### Results for crystals that contain strontium: band gap on the k-point mesh, net spin moment per atom and formation energy

The table below lists the band gap on the k-point mesh, net spin moment per atom and formation energy of 9 crystals that contain strontium, calculated with PBE+U in VASP. Gaps under 0.1 eV are given as zero. The mean atomic mass is not a result of the calculations. It follows directly from the formula.

<table>
<tr><th>crystal</th><th>structure</th><th>mean atomic mass (u)</th><th>gap on the k-point mesh (eV)</th><th>net moment per atom (μB)</th><th>formation energy (eV/atom)</th></tr>
<tr><td>Sr4In2Fe2O9</td><td>Fmmm</td><td>49.16</td><td>1.7</td><td>0.00</td><td>-2.35</td></tr>
<tr><td>Sr2CdNi3O6</td><td>Fmmm</td><td>46.64</td><td>1.5</td><td>0.00</td><td>-1.67</td></tr>
<tr><td>Sr3ScNiO6</td><td>R-3c</td><td>42.05</td><td>0.0</td><td>0.09</td><td>-2.86</td></tr>
<tr><td>Sr5Cr5O14</td><td>P-3m1</td><td>38.42</td><td>0.0</td><td>0.00</td><td>-2.64</td></tr>
<tr><td>Sr5V3Cr2O14</td><td>P1</td><td>38.29</td><td>0.7</td><td>0.38</td><td>-2.82</td></tr>
<tr><td>Sr5V3Fe2O15</td><td>P-3m1</td><td>37.70</td><td>0.0</td><td>0.36</td><td>-2.67</td></tr>
<tr><td>Sr2Fe2F9</td><td>P2_1</td><td>35.22</td><td>1.6</td><td>0.08</td><td>-3.36</td></tr>
<tr><td>SrCaCr2F10</td><td>I4/mmm</td><td>30.12</td><td>1.8</td><td>0.43</td><td>-3.32</td></tr>
<tr><td>Sr2CrB2O7</td><td>P-42_1m</td><td>30.07</td><td>1.6</td><td>0.17</td><td>-2.85</td></tr>
</table>

As a rule, though not without exceptions, a higher mean atomic mass goes together with a smaller net spin moment per atom in this table. This does not hold for Sr5V3Cr2O14 and Sr2Fe2F9. Although the mean atomic mass of Sr5V3Cr2O14 is higher (38.29 u compared with 35.22 u), its net spin moment per atom is larger (0.38 μB compared with 0.08 μB). Sr5Cr5O14 and Sr5V3Cr2O14 are practically equal in mean atomic mass (38.42 u, 38.29 u) yet differ clearly in net spin moment per atom (0.00 μB, 0.38 μB). Calculations of this kind do not establish whether all of these crystals can actually be made, and some of them exist only on paper.